Below you will find 17 crystals of space group R3 that contain sulfur, each with its transverse speed of sound, density and Young's modulus. These numbers were calculated, not measured: the method is PET-OMat-S, and the program is UPET.

```
crystal,transverse speed of sound (km/s),density (g/cm³),Young's modulus (GPa)
Fe4Te7S,2.9,8.03,168.72
Pd4Se7S,1.4,6.90,37.08
Fe4Te3S5,3.6,6.70,214.09
Y3Au3Se5S,1.3,6.50,30.08
Y3Au3SeS5,1.4,6.03,33.40
Fe4TeS7,4.6,5.66,281.72
Mn3SO6,3.5,4.63,152.20
GaIn3S6,2.2,4.61,61.08
Ga3InS6,2.2,4.33,59.68
AlGa2InS6,2.5,4.04,68.75
Mg2ZrHfS6,2.7,4.00,79.01
Al2GaInS6,3.1,3.76,95.59
ScAl3Ga4S12,3.0,3.51,86.51
Sc3AlGa4S12,2.2,3.46,48.19
Al3GaS6,3.7,3.19,114.08
Mg2ZrVS6,2.9,3.19,72.37
Ca2NbAlS6,2.8,2.74,56.59
```

Of all the crystals in the table, Fe4TeS7 has the highest transverse speed of sound, 4.6 km/s, and Y3Au3Se5S has the lowest, 1.3 km/s. There is a tendency here: a higher transverse speed of sound usually goes along with a higher Young's modulus. Here is one case that does not fit: the transverse speed of sound is 3.1 km/s for Al2GaInS6 and 2.9 km/s for Fe4Te7S, while the Young's modulus is 95.59 GPa for Al2GaInS6 and 168.72 GPa for Fe4Te7S, so Al2GaInS6 has the lower Young's modulus of the two. A further exception shows up when we compare Ca2NbAlS6 with GaIn3S6. Even though Ca2NbAlS6 has the higher transverse speed of sound of the two (2.8 km/s versus 2.2 km/s), the Young's modulus of Ca2NbAlS6 is lower, with 56.59 GPa while GaIn3S6 reaches 61.08 GPa. On average, the transverse speed of sound is 1.4 km/s for the 3 crystals that contain selenium and 3.0 km/s for the remaining ones.